### Results for point defects in crystals that contain lead: defect formation energy and maximum gap near the Fermi level

The table lists defect formation energy and maximum gap near the Fermi level for 9 point defects in crystals that contain lead, calculated with rVV10 in the unnamed code.

| crystal | crystal structure | defect | defect formation energy (eV) | max. gap near the Fermi level (eV) |
|---|---|---|---|---|
| PbO | Pbcm | Cu interstitial, cell of 33 atoms | 2.3 | 1.4 |
| PbBr2 | P3m1 | Br-on-Pb antisite (site 2 of 3), cell of 36 atoms | −0.2 | 1.1 |
| CdPbSeS | R3m | Se-on-Pb antisite, cell of 28 atoms | 1.6 | 1.0 |
| SnPbO2 | I-4m2 | Pb vacancy, cell of 31 atoms | 2.7 | 0.8 |
| PbBi2Te4 | R-3m | H interstitial, cell of 29 atoms | 1.2 | 0.5 |
| Ge2SnPbSe4 | Pm | Ge vacancy (site 1 of 2), cell of 31 atoms | 1.5 | 0.5 |
| PbSnS2 | Amm2 | S vacancy (5-fold site), cell of 23 atoms | 2.2 | 0.4 |
| CdPbPF | P4/nmm | Cd-on-Pb antisite, cell of 32 atoms | 0.8 | 0.3 |
| PbSb4Te7 | P-3m1 | Sb vacancy (site 2 of 2), cell of 35 atoms | 1.8 | 0.2 |

In this table, the maximum gap near the Fermi level and the defect formation energy are not related in any clear way.

Here the defects carry no charge, and their energies refer to exchange of atoms with the pure elements.